### Mean nearest-neighbour distance, density of states near the Fermi level and density of crystals of space group Pm-3m that contain carbon

For 10 crystals of space group Pm-3m that contain carbon, the mean nearest-neighbour distance, density of states near the Fermi level and density given here were calculated with r2SCAN, using VASP.

| crystal | mean nearest-neighbour distance (Å) | DOS within 0.2 eV of the Fermi level (states/eV per atom) | density (g/cm³) |
|---|---|---|---|
| Zr3TiC4 | 2.32 | 0.113 | 6.2 |
| Sc3AlC | 2.44 | 0.132 | 3.1 |
| Zr3TaC4 | 2.32 | 0.177 | 8.3 |
| Zr3NbC4 | 2.32 | 0.197 | 6.9 |
| Zr3VC4 | 2.30 | 0.327 | 6.4 |
| Sc3PbC | 2.47 | 0.499 | 6.2 |
| HfV3C4 | 2.15 | 0.533 | 8.0 |
| Ti3InC | 2.29 | 0.633 | 5.9 |
| Ni3HgC | 2.08 | 0.753 | 11.3 |
| NbC | 2.19 | 1.010 | 6.3 |

Crystals with a higher density of states near the Fermi level mostly have a smaller mean nearest-neighbour distance. For Sc3PbC (density of states near the Fermi level 0.499 states/eV per atom, mean nearest-neighbour distance 2.47 Å) and Zr3TiC4 (density of states near the Fermi level 0.113 states/eV per atom, mean nearest-neighbour distance 2.32 Å), the tendency fails: the higher density of states near the Fermi level belongs to Sc3PbC, yet its mean nearest-neighbour distance is larger.